Films that contain oxygen and their calculated surface energy, ionisation energy, mean nearest-neighbour distance and band gap

Listed here are 14 films that contain oxygen together with their surface energy, ionisation energy, mean nearest-neighbour distance and band gap, which were computed with PBEsol using Quantum ESPRESSO 7.5.

| crystal | crystal structure | film | surface energy (J/m²) | ionisation energy (eV) | mean nearest-neighbour distance (Å) | band gap (eV) |
|---|---|---|---|---|---|---|
| La2S2O(010) | Pnma | 8.1 Å | 0.941 | 4.352 | 2.49 | 2.19 |
| SrCa3O4(11-20) | R-3m | 8.6 Å | 1.475 | 3.414 | 2.31 | 1.97 |
| Mg4CdO5(010) | Immm | 4.4 Å | 0.822 | 5.159 | 2.13 | 2.21 |
| Sc2BiBrO4(101) | P4/mmm | 7.2 Å | 0.494 | 5.457 | 2.09 | 2.85 |
| In2O3(100) | Pbcn | 8.0 Å | 1.131 | 5.815 | 2.09 | 1.21 |
| ZrHfO4(100) | Pmmn | 5.4 Å | 1.825 | 4.691 | 2.07 | 2.54 |
| SnO2(100) | P4_2/mnm | 7.2 Å | 1.276 | 8.009 | 2.03 | 1.62 |
| HfSnO4(010) | P2_1/c | 9.6 Å | 1.380 | 7.864 | 2.01 | 2.44 |
| MgZr2O5(001) | Cmcm | 10.4 Å | 1.628 | 5.405 | 1.97 | 3.80 |
| ZnGaTlO4(11-20) | R3m | 5.1 Å | 0.916 | 5.876 | 1.94 | 0.69 |
| TaCrO4(110) | I4_1md | 7.0 Å | 1.357 | 6.040 | 1.90 | 0.72 |
| TaNbO5(010) | P2_1/m | 5.7 Å | 0.716 | 6.178 | 1.87 | 2.26 |
| TiO2(10-11) | P3_121 | 3.9 Å | 0.541 | 7.470 | 1.86 | 2.71 |
| ZnBeO2(110) | I-42d | 4.5 Å | 1.272 | 6.344 | 1.64 | 2.82 |

In general, a larger mean nearest-neighbour distance goes along with a lower ionisation energy in this set. This is not without exceptions. SnO2(100), whose mean nearest-neighbour distance of 2.03 Å is larger than that of TaCrO4(110) (1.90 Å), has an ionisation energy of 8.009 eV, which is higher than the 6.040 eV of TaCrO4(110). The ionisation energy ranges from 3.414 eV for SrCa3O4(11-20) up to 8.009 eV for SnO2(100).